## Table of electron affinity, ionisation energy, effective electron mass and band gap for sheets that contain bismuth

Calculations with LDA in CP2K yield the electron affinity, ionisation energy, effective electron mass and band gap of 6 sheets that contain bismuth, which the table collects.

| crystal | form | electron affinity (eV) | ionisation energy (eV) | electron mass (mₑ) | band gap (eV) |
|---|---|---|---|---|---|
| Bi2Se3 | 3 layers | 5.3 | 5.61 | 0.09 | 0.320 |
| Bi2Sb2Te5S | 2 layers | 4.7 | 5.14 | 0.09 | 0.398 |
| Sn2BiSb3Te8 | 2 layers | 4.5 | 4.89 | 0.09 | 0.350 |
| SnBi2Te4 | single layer | 4.5 | 5.20 | 0.10 | 0.728 |
| BiClO | single layer | 5.2 | 7.71 | 0.27 | 2.526 |
| BiSbTe3 | 3 layers | 4.7 | 5.02 | 0.08 | 0.313 |

No crystal here exceeds BiClO in effective electron mass, and none falls below BiSbTe3. In most cases, where the band gap is larger, the effective electron mass is larger too.